**Computed values of density and volume per atom for crystals of two elements**

The table below lists the density and volume per atom of 13 crystals of two elements, calculated with PBEsol in SIESTA 5.4.2. The column for mean atomic mass requires no calculation of the kind described above. It is determined by the formula.

| crystal | density (g/cm³) | volume per atom (Å³) | mean atomic mass (u) |
|---|---|---|---|
| CaLi (CsCl type) | 1.28 | 30.39 | 23.51 |
| Si5C (C2/m) | 2.54 | 16.60 | 25.41 |
| NiB (Cmcm) | 7.33 | 7.87 | 34.75 |
| Al5In (P2/m) | 3.89 | 17.76 | 41.62 |
| MoP2 (Cmc2_1) | 6.03 | 14.50 | 52.63 |
| LaO2 (I4/mmm) | 7.10 | 13.32 | 56.97 |
| Sn3N4 (P6_3/m) | 5.77 | 16.94 | 58.88 |
| NbMn2 (P6_3/mmc) | 8.83 | 12.72 | 67.59 |
| SrGe2 (CdI2 type) | 5.14 | 25.10 | 77.63 |
| RbSb2 (cubic Laves) | 5.48 | 33.23 | 109.66 |
| TaV (P4/nmm) | 12.44 | 15.47 | 115.95 |
| LuPd3 (Cu3Au type) | 12.67 | 16.20 | 123.56 |
| CuAu (P4/mmm) | 15.20 | 14.23 | 130.26 |

The largest volume per atom in the table belongs to RbSb2, at 33.23 Å³. The smallest belongs to NiB, at 7.87 Å³. There is a general tendency for the volume per atom to be smaller in crystals whose density is higher. Comparing LuPd3 with LaO2 gives a counterexample. The density is higher for LuPd3 (12.67 g/cm³ against 7.10 g/cm³), while the volume per atom is larger (16.20 Å³ against 13.32 Å³). That LuPd3 is denser than LaO2 while occupying more volume per atom is due to the mass of its atoms: they average 123.56 u, compared with 56.97 u in LaO2. Another exception concerns RbSb2 and Si5C. Of the two, RbSb2 has the higher density, 5.48 g/cm³ as opposed to 2.54 g/cm³. Its volume per atom, however, is larger than that of Si5C, at 33.23 Å³ against 16.60 Å³. Density follows from the mean atomic mass and the volume per atom. For RbSb2 the heavier atoms, at 109.66 u on average against 25.41 u for Si5C, more than compensate for its larger volume per atom, so RbSb2 is the denser.